Computed lattice parameter b and volume per atom for crystals of space group Immm that contain carbon

Listed below are 17 crystals of space group Immm that contain carbon together with their lattice parameter b and volume per atom. These values were obtained from calculations with MACE-MPA-0 performed in MACE.

| crystal | b (Å) | volume per atom (Å³) |
|---|---|---|
| LiC | 4.72 | 11.68 |
| Zr2Nb3CN4 | 4.51 | 11.63 |
| Ti4VCN4 | 4.21 | 9.43 |
| Sc3CoC4 | 4.39 | 11.08 |
| Ti2TaC3 | 4.37 | 10.51 |
| HfTa4C5 | 4.50 | 11.38 |
| TaNb2C3 | 4.49 | 11.35 |
| ZrNb2CN2 | 4.55 | 11.53 |
| Ta3Mo2C5 | 4.44 | 10.97 |
| TaNb2CN2 | 4.48 | 11.11 |
| Ta2NbV2C5 | 4.38 | 10.46 |
| Ta3W2C5 | 4.43 | 10.91 |
| ZrTa4C5 | 4.51 | 11.49 |
| HfTi2CN2 | 4.39 | 10.48 |
| Hf4TiC5 | 4.61 | 12.19 |
| Nb2VCN2 | 4.35 | 10.36 |
| TiTa2C3 | 4.42 | 10.84 |

Among these crystals, Ti4VCN4 had the smallest lattice parameter b (4.21 Å) and LiC the largest (4.72 Å). In most cases, a larger volume per atom was accompanied by a larger lattice parameter b. An exception to this tendency was Sc3CoC4: its volume per atom was larger than that of Ta3W2C5 (11.08 Å³ against 10.91 Å³), yet its lattice parameter b was smaller (4.39 Å against 4.43 Å). Separating the 3 crystals that contain vanadium from the others gave a mean lattice parameter b of 4.31 Å for the former and 4.49 Å for the latter.